The following table contains the band gaps of 6 crystals that contain nitrogen. These values were obtained by calculation with LDA, run in SIESTA. The crystal structures had been relaxed with rev-vdW-DF2 before these calculations were made. The column of mean atomic mass followed from the formula alone and was not part of the calculated results.

```
crystal           band gap (eV)  mean atomic mass (u)
B6PN5 (R32)                 1.6                    14
B6AsN5 (R32)                1.4                    17
B6SbN5 (R32)                0.7                    21
Ga2PN (P-6m2)               0.0                    46
AlPN2 (Pmma)                0.0                    21
Al3B2AsN6 (P3m1)            0.0                    22
```

The mean atomic mass and the band gap generally moved in opposite directions: a higher mean atomic mass mostly went with a smaller band gap. The series B6PN5 1.6 eV, B6AsN5 1.4 eV, B6SbN5 0.7 eV differed only in one element, taken from successive rows of the same group, and showed a drop in band gap at each step.